# Computed surface energy, density of states near the Fermi level and work function for films with (11-20) faces

The table lists the surface energy, density of states near the Fermi level and work function of 8 films with (11-20) faces, calculated with PBE in Quantum ESPRESSO 7.5.

```
crystal         crystal structure   film  surface energy (J/m²)  DOS within 0.2 eV of the Fermi level (states/eV per atom)  work function (eV)
NaFeO2(11-20)                R-3m  7.6 Å                  0.657                                                       0.26               3.313
Al4AuPd(11-20)               R-3m  6.4 Å                  1.198                                                       0.48               4.509
CoSi2(11-20)            CdI2 type  7.0 Å                  1.382                                                       0.73               4.666
Al3CuIr(11-20)               P3m1  4.2 Å                  1.494                                                       0.64               4.588
Al3NiPt(11-20)               P3m1  4.1 Å                  1.497                                                       0.52               4.714
Cu(11-20)                     hcp  3.8 Å                  1.534                                                       0.30               4.570
WSiC2(11-20)                 P3m1  4.7 Å                  1.974                                                       0.43               4.421
HfNbN2(11-20)               P-6m2  9.1 Å                  2.300                                                       0.50               3.989
```

Among these crystals, the density of states near the Fermi level of CoSi2(11-20) is highest, at 0.73 states/eV per atom. That of NaFeO2(11-20) is lowest, at 0.26 states/eV per atom. In most cases, the work function is larger where the density of states near the Fermi level is higher. Compared with Cu(11-20), HfNbN2(11-20) has a higher density of states near the Fermi level, 0.50 states/eV per atom against 0.30 states/eV per atom, and nevertheless a smaller work function, 3.989 eV against 4.570 eV.